How films that contain strontium compare: surface energy, work function and density of states near the Fermi level

This table covers 10 films that contain strontium. Its columns show the surface energy, work function and density of states near the Fermi level. Each value is the result of a calculation with PBEsol, done in GPAW 26.7.0.

```
crystal            crystal structure    film  surface energy (J/m²)  work function (eV)  DOS within 0.2 eV of the Fermi level (states/eV per atom)
Sr2N(11-20)                     R-3m   9.5 Å                  0.650               2.266                                                        0.4
SrAg2As2(100)                 P4/nmm   4.4 Å                  0.708               4.072                                                        0.5
SrNi2Ge2(100)                 I4/mmm   6.2 Å                  1.181               3.654                                                        0.5
SrRu2As2(100)                 I4/mmm   6.3 Å                  1.554               4.020                                                        0.6
SrCo2As2(101)                 I4/mmm  11.1 Å                  1.087               4.304                                                        0.7
SrPd2As2(100)                 P4/nmm   4.4 Å                  0.838               3.970                                                        0.7
Sr2AgPtAs2(11-20)              P-6m2   6.5 Å                  1.002               3.841                                                        0.8
Sr2AuC(001)                     Cmcm  10.0 Å                  0.572               2.925                                                        1.0
Sr5Mg(10-10)                     R32   6.0 Å                  0.373               2.567                                                        1.2
Ba4Sr(100)                      I4/m  16.2 Å                  0.394               2.382                                                        1.3
```

Crystals with a larger work function mostly have a higher surface energy as well. The rule is not strict, though. Not every crystal fits. SrAg2As2(100) has a larger work function than SrNi2Ge2(100), 4.072 eV against 3.654 eV. Yet its surface energy is lower, 0.708 J/m² against 1.181 J/m². The 5 crystals that contain arsenic have a mean work function of 4.041 eV. The others average 2.759 eV. SrCo2As2(101) has the largest work function in the table, at 4.304 eV. Sr2N(11-20) has the smallest, at 2.266 eV.